## Calculated elastic constant C11 and Debye temperature of crystals of space group Fm-3m

Here we compare 12 crystals of space group Fm-3m in terms of their elastic constant C11 and Debye temperature. The values were computed with SevenNet-l3i5, using SevenNet.

| crystal | C11 (GPa) | elastic Debye temperature (K) |
|---|---|---|
| LaYAl2O6 | 324 | 677.4 |
| KLaTi2O6 | 306 | 629.6 |
| LaLuAl2O6 | 324 | 607.6 |
| Sr2NbAlO6 | 268 | 599.4 |
| La2AlFeO6 | 200 | 536.9 |
| Ba2HfTiO6 | 283 | 502.8 |
| Ba2NbRuO6 | 277 | 450.8 |
| Sr2GePbO6 | 236 | 438.0 |
| Sc6In2O | 110 | 326.7 |
| Y6Al2O | 72 | 238.7 |
| AuPt7 | 268 | 210.5 |
| Ta3Nb | 231 | 138.2 |

If we separate out the 4 crystals that contain lanthanum, their mean elastic constant C11 comes to 288 GPa, while the rest average 218 GPa. The Debye temperature and the elastic constant C11 broadly go together: where the Debye temperature is higher, the elastic constant C11 is usually higher as well. A counterexample is provided by La2AlFeO6 and AuPt7. With a Debye temperature of 536.9 K, La2AlFeO6 lies above AuPt7 at 210.5 K, but its elastic constant C11, at 200 GPa, is lower than the 268 GPa found for AuPt7.